# A survey of maximum zone-centre phonon frequency without LO shift, volume per atom and birefringence in crystals of space group P-3m1

Below, 7 crystals of space group P-3m1 are compared by their maximum zone-centre phonon frequency without LO shift, volume per atom and birefringence, each calculated with r2SCAN+D4 as implemented in the unnamed code.

| crystal | max. phonon at Γ, no LO shift (cm⁻¹) | volume per atom (Å³) | birefringence, extraordinary less ordinary index |
|---|---|---|---|
| Ca2ZnO3 | 538.2 | 12.2 | -0.04 |
| Ca2CdO3 | 509.7 | 13.4 | -0.03 |
| La2O3 | 444.7 | 16.3 | -0.03 |
| Mg2ZnO3 | 640.0 | 9.4 | -0.02 |
| Ca2MgO3 | 574.5 | 12.2 | 0.00 |
| MgBe2As2 | 491.9 | 15.7 | 0.02 |
| MgBe2N2 | 818.2 | 7.5 | 0.06 |

The volume per atom and the maximum zone-centre phonon frequency without LO shift tend to run counter to each other, with a larger volume per atom generally accompanied by a lower maximum zone-centre phonon frequency without LO shift. Of all entries, MgBe2N2 shows the highest maximum zone-centre phonon frequency without LO shift, 818.2 cm⁻¹, and La2O3 the lowest, 444.7 cm⁻¹.